The effective hole mass, Grüneisen parameter and refractive index of crystals of three elements

The table below lists the effective hole mass, Grüneisen parameter and refractive index of 6 crystals of three elements, all calculated with PBEsol in Quantum ESPRESSO 7.5.

```
crystal  structure  hole mass (mₑ)  Grüneisen parameter at 300 K  long-wavelength refractive index
Rb4IBr3      Pm-3m             1.2                         1.710                               1.6
LiHF2         R-3m             4.0                         1.536                               1.4
KNa3I4       Pm-3m             0.8                         1.885                               1.8
RbLiSe      P4/nmm             0.9                         1.348                               2.1
Be2TeSe      P-4m2             0.3                         0.884                               2.6
Al3As2N     Cmc2_1             0.5                         0.586                               3.1
```

Among the crystals in the table, KNa3I4 has the largest Grüneisen parameter, at 1.885, and Al3As2N the smallest, at 0.586. A larger Grüneisen parameter usually goes together with a lower refractive index in this table. Not every pair follows this rule. With 1.885 against 1.536, KNa3I4 has a larger Grüneisen parameter than LiHF2, but its refractive index is higher: 1.8 compared with 1.4.